The table lists 9 point defects in crystals that contain silicon with their gap between filled and empty levels and maximum atomic spin moment. All values were calculated with PBE0 in VASP 6.6.1. The structures used here come from an earlier relaxation with r2SCAN.

| crystal | crystal structure | defect | gap between filled and empty levels (eV) | max. spin moment of an atom (μB) |
|---|---|---|---|---|
| LiSiBO4 | I-4 | Zn-doped, cell of 35 atoms | 0.0 | 0.171 |
| SiGeN2O | Cc | 16.7% Ga | 0.0 | 0.219 |
| Ca2SiO4 | I4/mmm | Sb-doped, cell of 35 atoms | 1.8 | 0.396 |
| SnSiO4 | Pc | 12.5% N | 4.0 | 0.604 |
| SiO2 | P4_12_12 | Cd-doped, cell of 24 atoms | 1.9 | 0.627 |
| SiGe5N8 | Pm | 20% Sb | 1.5 | 0.329 |
| SiGeSnN4 | Imma | Ga-doped, cell of 28 atoms | 0.0 | 0.116 |
| SiC | zinc blende | Mg-doped, cell of 54 atoms | 0.0 | 0.205 |
| Si3N4 | P6_3/m | Ag-doped, cell of 42 atoms | 1.6 | 0.693 |

The maximum atomic spin moment and the gap between filled and empty levels tend to rise together. Where the maximum atomic spin moment is larger, the gap between filled and empty levels is mostly larger too. Ag-doped Si3N4 and SnSiO4 with 12.5% N form an exception. The maximum atomic spin moment of Ag-doped Si3N4 is 0.693 μB, against 0.604 μB for SnSiO4 with 12.5% N. The gap between filled and empty levels of Ag-doped Si3N4 is 1.6 eV, which is smaller than the 4.0 eV of SnSiO4 with 12.5% N.